# Basal-plane product of resistivity and mean free path, c-axis phonon-limited resistivity at 300 K and transverse speed of sound across a set of crystals that contain molybdenum

Below are the basal-plane product of resistivity and mean free path, c-axis phonon-limited resistivity at 300 K and transverse speed of sound of 12 crystals that contain molybdenum. All values were calculated with PBEsol using the unnamed plane-wave code.

| crystal | structure | basal-plane product of resistivity and mean free path (×10⁻¹⁶ Ω m²) | c-axis phonon-limited resistivity at 300 K (μΩ cm) | transverse speed of sound (km/s) |
|---|---|---|---|---|
| WMoSi2Ge2 | P4/mmm | 53.3 | 13 | 4.2 |
| Mo2GeC | P-6m2 | 18.2 | 14 | 4.1 |
| TaW2Mo3 | P4/mmm | 7.9 | 5 | 3.0 |
| CoCuRhMo | I-4m2 | 7.4 | 55 | 3.0 |
| TiMoC | I4_1md | 12.2 | 101 | 3.5 |
| TaW2Mo | P4mm | 8.6 | 4 | 2.8 |
| Ta2MoN3 | P-6 | 11.6 | 47 | 3.3 |
| HfMoCN | P3m1 | 11.2 | 265 | 4.0 |
| NbMo5 | P4/mmm | 6.9 | 6 | 3.4 |
| Mo2BAs | P-6m2 | 16.1 | 17 | 4.0 |
| VMoSiC | P3m1 | 10.8 | 56 | 4.1 |
| W3Mo | P4/mmm | 7.7 | 5 | 2.9 |

None of the other crystals reaches the transverse speed of sound of WMoSi2Ge2, which is 4.2 km/s, and none goes below that of TaW2Mo, which is 2.8 km/s. On the whole, the basal-plane product of resistivity and mean free path follows the transverse speed of sound upward, although some crystals may not fit the trend. A case that breaks the pattern is NbMo5 next to TaW2Mo. Its transverse speed of sound is higher, 3.4 km/s compared with 2.8 km/s, and still its basal-plane product of resistivity and mean free path is smaller, 6.9 ×10⁻¹⁶ Ω m² compared with 8.6 ×10⁻¹⁶ Ω m². If we take only the 3 crystals that contain tantalum, their mean transverse speed of sound is 3.0 km/s, while the rest of the table averages 3.7 km/s.